### Maximum shift of a host atom and maximum gap near the Fermi level of oxygen vacancies

This table gives maximum shift of a host atom and maximum gap near the Fermi level for 12 oxygen vacancies. They were computed in the unnamed code at the r2SCAN level.

\begin{tabular}{lrrrr}
\hline
crystal & crystal structure & defect & max. shift of a host atom (Å) & max. gap near the Fermi level (eV) \\
\hline
CsAgO & I4/mmm & O vacancy, cell of 35 atoms & 0.199 & 1.6 \\
K3Ta2NbO9 & P4/mmm & O vacancy (site 1 of 4), cell of 29 atoms & 0.097 & 2.0 \\
Ba2ZrHfO6 & P4/mmm & O vacancy (next to 2 Hf), cell of 29 atoms & 0.047 & 2.9 \\
AgAuO & Cmme & O vacancy, cell of 23 atoms & 0.484 & 1.1 \\
PbTiO3 & P2\_1/m & O vacancy (1-fold site), cell of 29 atoms & 0.310 & 1.9 \\
NaInW2O8 & P2 & O vacancy (site 3 of 4), cell of 23 atoms & 0.729 & 1.8 \\
Li6PBrO5 & F-43m & O vacancy (6-fold site), cell of 51 atoms & 0.114 & 3.7 \\
HfTi2VO8 & Pm & O vacancy (site 4 of 8), cell of 23 atoms & 0.302 & 1.4 \\
TaNbO5 & Pm & O vacancy (next to 1 Nb and 2 Ta), cell of 27 atoms & 0.166 & 1.9 \\
ScGaO3 & Cm & O vacancy (next to 1 Ga and 2 Sc), cell of 29 atoms & 0.276 & 2.3 \\
Ti2SiGeO8 & Immm & O vacancy (next to 1 Ge, 1 Si and 1 Ti), cell of 35 atoms & 0.667 & 1.2 \\
KLi4NbO5 & P-1 & O vacancy (site 3 of 5), cell of 43 atoms & 0.143 & 3.0 \\
\hline
\end{tabular}

Of all entries, the O vacancy in NaInW2O8 has the largest maximum shift of a host atom (0.729 Å) and the O vacancy in Ba2ZrHfO6 the smallest (0.047 Å). Crystals with a larger maximum shift of a host atom mostly have a smaller maximum gap near the Fermi level. The tendency does not hold for the O vacancy in PbTiO3 and the O vacancy in CsAgO. Although the maximum shift of a host atom of the O vacancy in PbTiO3, 0.310 Å, is larger than that of the O vacancy in CsAgO, 0.199 Å, its maximum gap near the Fermi level of 1.9 eV is larger than the 1.6 eV of the O vacancy in CsAgO.